**The band gap and ionisation energy of films that contain tin**

In the table below are the band gap and ionisation energy of 8 films that contain tin. These values were not taken from elsewhere but calculated by us with HSE06@PBE in GPAW 26.7.0. The structures used here were relaxed beforehand with PBEsol.

```
crystal          crystal structure                     film  band gap (eV)  ionisation energy (eV)
SnSeS(110)                    Imma                   13.3 Å            1.2                    6.36
SnSe2(110)                   I-42d                    8.2 Å            2.0                    6.54
HfSnO4(010)                 P2_1/m                    3.5 Å            4.5                    9.01
BaSnPbO4(001)                    –  13 Å, Pb at the surface            3.7                    6.19
SnPbTe2(110)                     –  10 Å, Sn at the surface            0.5                    4.09
GeSnTeSe(11-20)                R3m                    4.2 Å            1.2                    4.89
GeSnS2(010)                     Cm                    3.9 Å            1.8                    5.34
SnS(010)                      Pnma                    8.0 Å            1.7                    5.49
```

As the ionisation energy becomes higher, the band gap generally becomes larger as well, though a few crystals may depart from this pattern. Against this trend, SnSeS(110) combines a higher ionisation energy than GeSnS2(010) (6.36 eV versus 5.34 eV) with a band gap that is smaller (1.2 eV versus 1.8 eV). Of all the entries, HfSnO4(010) shows the largest band gap, namely 4.5 eV, and SnPbTe2(110) the smallest, namely 0.5 eV.